I've put the elastic constant C12, mean nearest-neighbour distance and elastic constant C11 of 8 crystals of three elements into the table below. The figures come from SevenNet-0 calculations run in SevenNet 0.13.0.

```
crystal                    C12 (GPa)  mean nearest-neighbour distance (Å)  C11 (GPa)
BaZrTe3 (P6_3/mmc)             41.41                               3.1089         55
CaPbS2 (R-3m)                  32.12                               2.9082         87
In4NiAg (I422)                 56.77                               2.8489         65
LaSnO (P4/nmm)                 41.72                               2.6145         86
SrScCu10 (P6/mmm)              78.82                               2.5614        144
RbHgF3 (cubic perovskite)      28.99                               2.5080         76
Al5Co4Ni (P4/m)               118.36                               2.4673        273
Mn3Fe2Co3 (R-3m)               25.95                               2.3917        184
```

BaZrTe3 has the largest mean nearest-neighbour distance in the table, at 3.1089 Å, and Mn3Fe2Co3 the smallest, at 2.3917 Å. If you compare two crystals, the one with the larger mean nearest-neighbour distance usually has the lower elastic constant C11. The trend breaks down for CaPbS2 and RbHgF3. Although CaPbS2 has the larger mean nearest-neighbour distance of the two (2.9082 Å and 2.5080 Å), its elastic constant C11 is higher than that of RbHgF3 (87 GPa and 76 GPa).